# Point defects in crystals that contain molybdenum: substitution energy and maximum gap near the Fermi level

The table holds 16 point defects in crystals that contain molybdenum. It lists their substitution energy and maximum gap near the Fermi level. GPAW was used to compute these with PBE+D3(BJ).

```
crystal,crystal structure,defect,substitution energy (eV),max. gap near the Fermi level (eV)
WMo3S8,Pmm2,"Ta-doped, cell of 24 atoms",-0.49,0.60
Mo2SeS3,C2/m,"W-doped, cell of 24 atoms",0.21,0.71
WMoTeS3,P3m1,"I-doped, cell of 24 atoms",0.83,0.26
WMoSe3S,P3m1,"Br-doped, cell of 24 atoms",0.98,0.51
Mo4TeSe4S3,Cm,"Br-doped, cell of 24 atoms",0.99,0.36
WMoSe4,P-6m2,"P-doped, −1.6% biaxial strain in the (0001) plane, cell of 24 atoms",1.19,0.49
WMo3Se2S6,P3m1,"Br-doped, cell of 36 atoms",1.21,0.43
WMo3Te2Se6,P3m1,"Bi-doped, cell of 36 atoms",1.25,0.38
W2Mo2SeS7,Cm,"Cl-doped, cell of 24 atoms",1.44,0.56
WMoSe2S2,P-6m2,"P-doped, cell of 24 atoms",1.62,0.46
WMo2Se3S3,Cm,"Sb-doped, cell of 27 atoms",1.81,0.58
MoSeS,R3m,"P-doped, −3% biaxial strain in the (0001) plane, cell of 36 atoms",1.82,0.54
CdMoTeO6,P-42_1m,"Cu-doped, cell of 36 atoms",2.37,2.03
MoSe2,P6_3/mmc,"In-doped, cell of 24 atoms",4.54,0.40
Mo4SeS7,P3m1,"In-doped, cell of 48 atoms",5.30,0.38
MoS2,P6_3/mmc,"In-doped, cell of 24 atoms",5.52,0.38
```

No clear link between the maximum gap near the Fermi level and the substitution energy appears in this table. 9 crystals contain tungsten. Their mean substitution energy is 1.09 eV. The mean for the others is 2.96 eV. All defects here carry no charge. The energies refer to exchange of atoms with the pure elements.